This table holds minimum direct gaps of 9 crystals of three elements. None of it is measured. I calculated everything with revPBE in FLEUR MaX-R8.1. The structures were relaxed beforehand with r2SCAN. The mean atomic mass column comes straight from the formula.

```json
[
  {"crystal": "Sr2TiO4", "structure": "I4/mmm", "mean atomic mass (u)": 41, "minimum direct gap (eV)": 2.22},
  {"crystal": "SrZn2N2", "structure": "P-3m1", "mean atomic mass (u)": 49, "minimum direct gap (eV)": 0.58},
  {"crystal": "SrZn2P2", "structure": "P-3m1", "mean atomic mass (u)": 56, "minimum direct gap (eV)": 0.97},
  {"crystal": "V2Cd2O7", "structure": "C2/m", "mean atomic mass (u)": 40, "minimum direct gap (eV)": 2.71},
  {"crystal": "Na2IBr", "structure": "P4/mmm", "mean atomic mass (u)": 63, "minimum direct gap (eV)": 4.07},
  {"crystal": "AlGa3Sb4", "structure": "P3m1", "mean atomic mass (u)": 90, "minimum direct gap (eV)": 0.16},
  {"crystal": "CuSbSe2", "structure": "Pnma", "mean atomic mass (u)": 86, "minimum direct gap (eV)": 0.63},
  {"crystal": "ScAuC", "structure": "P6_3mc", "mean atomic mass (u)": 85, "minimum direct gap (eV)": 0.44},
  {"crystal": "MgAl2C2", "structure": "P-3m1", "mean atomic mass (u)": 20, "minimum direct gap (eV)": 2.98}
]
```

The minimum direct gap ranges from 0.16 eV for AlGa3Sb4 to 4.07 eV for Na2IBr. Where the minimum direct gap is larger, the mean atomic mass is mostly lower. Compare Na2IBr and Sr2TiO4. The minimum direct gap of Na2IBr is larger (4.07 eV against 2.22 eV), but its mean atomic mass, 63 u, is higher than that of Sr2TiO4, 41 u.